The table lists 10 crystals that contain silicon together with their maximum atomic spin moments, as calculated with LDA in FLEUR. All geometries come from an earlier relaxation with PBE. The mean atomic mass needs no calculation, since the formula fixes it.

```
crystal       structure  max. spin moment of an atom (μB)  mean atomic mass (u)
TiSi2          fluorite                             0.000                  34.7
Zr2VRu3Si3         Amm2                             0.000                  69.0
CeFeSi           P4/nmm                             0.000                  74.7
MoSiO4             Cmmm                             0.254                  31.3
CeYCu4Si2Ge2       P4mm                             0.368                  68.5
CeCu2SiGe          I4mm                             0.412                  73.6
YFe2ReSi2          Cmmm                             1.221                  73.8
Fe5Si3         P6_3/mcm                             1.611                  45.4
Fe6SiGe          P4/mmm                             2.050                  54.5
NdMn6Si6         P6/mmm                             2.999                  49.4
```

Knowing the maximum atomic spin moment of a crystal in this table tells us little about its mean atomic mass. The 3 crystals that contain cerium have a mean maximum atomic spin moment of 0.260 μB, compared with 1.162 μB for the rest.

As a caveat, this kind of calculation does not show which of these crystals can be made, and some exist only on paper.